**Worked example: maximum shift of a host atom and outward shift of the neighbours of nitrogen vacancies**

For this exercise we take 13 nitrogen vacancies and tabulate their maximum shift of a host atom and outward shift of the neighbours, values that were calculated with GFN1-xTB using tblite.

```
crystal     crystal structure                                               defect  max. shift of a host atom (Å)  mean outward shift of neighbours (Å)
B2PN                      R3m                          N vacancy, cell of 51 atoms                           1.69                                −0.417
B3PN2                      Cm            N vacancy (site 3 of 4), cell of 35 atoms                           1.59                                −0.383
YGa9In2N12                 P1          N vacancy (site 12 of 12), cell of 23 atoms                           0.30                                −0.191
ZrTi4N5                  I4/m  N vacancy (next to 5 Ti and 1 Zr), cell of 29 atoms                           0.13                                −0.063
Si5GeN8                    Pm            N vacancy (site 8 of 8), cell of 27 atoms                           0.12                                −0.061
Hf2Ti6CN7              I4/mmm            N vacancy (site 1 of 3), cell of 31 atoms                           0.10                                −0.046
HfTi3CN3                  R3m            N vacancy (site 3 of 3), cell of 31 atoms                           0.07                                −0.046
Ti5CN4                   C2/m            N vacancy (site 1 of 2), cell of 29 atoms                           0.07                                −0.044
Ti4CN3                   Cmmm            N vacancy (site 1 of 2), cell of 31 atoms                           0.05                                −0.042
Ti8N5                   P-4m2            N vacancy (site 3 of 4), cell of 25 atoms                           0.09                                −0.034
Ti3CN2                  P-3m1                          N vacancy, cell of 23 atoms                           0.03                                −0.024
Ti5C2N3                  C2/m            N vacancy (site 2 of 2), cell of 29 atoms                           0.04                                −0.022
Ti4CN                    Cmmm                          N vacancy, cell of 23 atoms                           0.11                                −0.021
```

The outward shift of the neighbours ranges from −0.417 Å for the N vacancy in B2PN up to −0.021 Å for the N vacancy in Ti4CN. If we order the crystals by outward shift of the neighbours, the maximum shift of a host atom mostly decreases along the list, so a larger outward shift of the neighbours tends to come with a smaller maximum shift of a host atom. The N vacancy in Ti4CN and the N vacancy in Ti4CN3 go against this tendency. The N vacancy in Ti4CN has the larger outward shift of the neighbours (−0.021 Å against −0.042 Å), yet its maximum shift of a host atom is larger: 0.11 Å against 0.05 Å. Averaging the outward shift of the neighbours over the 9 crystals that contain titanium gives −0.038 Å, compared with −0.263 Å for the rest.